For 6 crystals that contain bismuth, the table reports the bulk modulus, volume per atom and density. These are calculated values: Quantum ESPRESSO was used with PBEsol throughout.

```json
[
  {"crystal": "Sr3BiAs", "structure": "Pm-3m", "bulk modulus (GPa)": 30.9, "volume per atom (Å³)": 38.79, "density (g/cm³)": 4.68},
  {"crystal": "Sr6BiSbN2", "structure": "Fm-3m", "bulk modulus (GPa)": 49.2, "volume per atom (Å³)": 27.31, "density (g/cm³)": 5.38},
  {"crystal": "BaSrBi", "structure": "I4/mmm", "bulk modulus (GPa)": 21.9, "volume per atom (Å³)": 39.65, "density (g/cm³)": 6.06},
  {"crystal": "La4BiSb3", "structure": "Pm-3m", "bulk modulus (GPa)": 56.5, "volume per atom (Å³)": 33.90, "density (g/cm³)": 6.92},
  {"crystal": "RbBi2", "structure": "cubic Laves", "bulk modulus (GPa)": 34.0, "volume per atom (Å³)": 36.12, "density (g/cm³)": 7.71},
  {"crystal": "CoBi", "structure": "NiAs type", "bulk modulus (GPa)": 122.8, "volume per atom (Å³)": 18.12, "density (g/cm³)": 12.28}
]
```

As a general tendency, the volume per atom is smaller where the bulk modulus is higher. La4BiSb3 and Sr6BiSbN2 go against this tendency. The bulk modulus of La4BiSb3 (56.5 GPa) is higher than that of Sr6BiSbN2 (49.2 GPa), yet its volume per atom (33.90 Å³) is larger than the volume per atom of Sr6BiSbN2 (27.31 Å³). The largest volume per atom in the table belongs to BaSrBi, at 39.65 Å³. The smallest belongs to CoBi, at 18.12 Å³.